Crystals of four elements: calculated Young's modulus, Debye temperature and Poisson's ratio

Gathered in the table are 7 crystals of four elements, together with their Young's modulus, Debye temperature and Poisson's ratio as calculated with MACE 0.3.16 using MACE-MPA-0.

```
crystal      structure  Young's modulus (GPa)  elastic Debye temperature (K)  Poisson's ratio
LaAl2GaO6           R3                    209                         572.57            0.307
HfWSiGe           Pmmm                    161                         297.30            0.353
AlGa2Ag3O6        C2/m                    157                         433.57            0.318
MnZn2Al2Ni3     P4/mmm                    118                         362.69            0.346
Ta2SbAsO8           P1                    112                         350.61            0.258
ZrTi3Pd4Sn4      P-43m                    104                         274.53            0.340
Zn4Cd3HgSe8        R3m                     46                         195.92            0.336
```

Of the crystals in the table, LaAl2GaO6 has the highest Debye temperature, at 572.57 K, while Zn4Cd3HgSe8 has the lowest, at 195.92 K. On the whole, the Young's modulus and the Debye temperature rise together: where the Young's modulus is higher, the Debye temperature is usually higher too. One departure from the trend concerns HfWSiGe and MnZn2Al2Ni3. Although the Young's modulus of HfWSiGe is higher, at 161 GPa compared with 118 GPa, its Debye temperature is lower, 297.30 K against 362.69 K. It should be kept in mind that such calculations cannot establish whether every one of these crystals can actually be made, and some are known only on paper.